# Mean nearest-neighbour distance, elastic constant C12 and Debye temperature computed for crystals that contain molybdenum

Listed below are the mean nearest-neighbour distance, elastic constant C12 and Debye temperature of 17 crystals that contain molybdenum, as calculated using PET-OMAD-S and the UPET code.

```
crystal     structure  mean nearest-neighbour distance (Å)  C12 (GPa)  elastic Debye temperature (K)
TiTa4Mo5       P4/mmm                                2.752        157                            241
MoSb          WC type                                2.709         88                            347
W4Mo3          I4/mmm                                2.722        202                            354
TiMo2          I4/mmm                                2.678        131                            369
Mo2SbAs         P-6m2                                2.578         94                            389
TiAlMo2        P4/mmm                                2.637        143                            392
TiMoSiGe        P-6m2                                2.561        106                            413
AlMoN2           P3m1                                1.898        209                            417
GaMo6Sb          Pm-3                                2.531        122                            462
ZrMoN2           R-3m                                2.200        265                            481
Li2HfMoO6          R3                                1.936         51                            506
WMoO6          P6/mmm                                1.900         83                            606
Ti2Mo2CN3         R3m                                2.098        183                            672
ZrNb2Mo3N6       P3m1                                2.184        198                            684
TiMoCN            R3m                                2.107        171                            733
TiNb2Mo3N6       P3m1                                2.160        197                            735
AlMoN2           R-3m                                2.040        174                            902
```

Among the crystals considered, AlMoN2 (R-3m) has the highest Debye temperature (902 K) and TiTa4Mo5 the lowest (241 K). The data indicate an inverse tendency: where the mean nearest-neighbour distance is larger, the Debye temperature is mostly lower.

An exception is ZrNb2Mo3N6: its mean nearest-neighbour distance (2.184 Å) is larger than that of AlMoN2 (P3m1) (1.898 Å), yet its Debye temperature (684 K) is higher than that of AlMoN2 (P3m1) (417 K). TiNb2Mo3N6 and Li2HfMoO6 likewise do not follow the tendency. With 2.160 Å, the mean nearest-neighbour distance of TiNb2Mo3N6 is larger than the 1.936 Å of Li2HfMoO6, but its Debye temperature (735 K) is higher than that of Li2HfMoO6 (506 K). For the 7 crystals that contain nitrogen, the mean Debye temperature amounts to 661 K. The remaining crystals average 408 K.